For 10 crystals of two elements, the volume per atom and density were calculated with optPBE-vdW using VASP. The results are given in the table below. Unlike the other columns, the mean atomic mass was derived from the chemical formula rather than from the calculations.

```
crystal,structure,volume per atom (Å³),mean atomic mass (u),density (g/cm³)
MgO2,Pa-3,9.73,19,3.2
HfO2,rutile,12.75,70,9.1
AlRu,CsCl type,13.64,64,7.8
NbIr,P4/mmm,16.19,143,14.6
TaF3,ReO3 type,17.68,59,5.6
Au2Pb,cubic Laves,22.63,200,14.7
TaSe2,CdI2 type,23.17,113,8.1
In2Au,antifluorite,25.67,142,9.2
MgTe,wurtzite,34.51,76,3.7
LaTe,rock salt,34.57,133,6.4
```

The density was highest for Au2Pb (14.7 g/cm³) and lowest for MgO2 (3.2 g/cm³). When the crystals were compared pairwise, the one with the higher density usually also had the higher mean atomic mass. The trend was broken by HfO2 and LaTe: although the density was higher for HfO2 (9.1 g/cm³) than for LaTe (6.4 g/cm³), the mean atomic mass of HfO2 was lower, at 70 u against 133 u. Although the atoms of LaTe are heavier, it is the less dense of the two because they take up more room, with a volume per atom of 34.57 Å³ against 12.75 Å³ for HfO2. AlRu and MgTe were also an exception: AlRu had the higher density (7.8 g/cm³ against 3.7 g/cm³), yet its mean atomic mass was lower than that of MgTe (64 u against 76 u). The lower density of MgTe compared with AlRu, despite its heavier atoms, is explained by the volume per atom: 34.51 Å³ for MgTe against 13.64 Å³ for AlRu.